For 8 films with (10-10) faces, the table gives maximum atomic spin moment and density of states near the Fermi level. Everything in it was computed with PBEsol in SIESTA. Structural relaxation was done separately, with PBE, before any of these values were calculated.

```
crystal         crystal structure    film  max. spin moment of an atom (μB)  DOS within 0.2 eV of the Fermi level (states/eV per atom)
MnCdTe2(10-10)              P-3m1  11.0 Å                               4.4                                                      0.295
NbMnAs2(10-10)              P-3m1   9.3 Å                               3.6                                                      0.729
CrSb(10-10)             NiAs type  13.9 Å                               3.2                                                      0.514
CoRh(10-10)                  R-3m   3.8 Å                               2.1                                                      1.638
Co2Pd(10-10)             P6_3/mmc  14.5 Å                               2.0                                                      1.307
Co2Rh(10-10)            CdI2 type   6.8 Å                               2.0                                                      1.384
CoRu(10-10)                 P-3m1   6.9 Å                               1.8                                                      1.337
NiAu(10-10)                  R-3m   6.5 Å                               0.7                                                      1.600
```

Crystals with a larger maximum atomic spin moment mostly have a lower density of states near the Fermi level, though not in every case. A case that breaks the pattern is CoRh(10-10). Its maximum atomic spin moment is larger than that of CoRu(10-10) (2.1 μB vs. 1.8 μB), and still its density of states near the Fermi level is higher, 1.638 states/eV per atom against 1.337 states/eV per atom for CoRu(10-10).

The density of states near the Fermi level ranges from 0.295 states/eV per atom for MnCdTe2(10-10) up to 1.638 states/eV per atom for CoRh(10-10). Averaged over the 4 crystals that contain cobalt, the density of states near the Fermi level is 1.416 states/eV per atom, compared with 0.784 states/eV per atom for the others.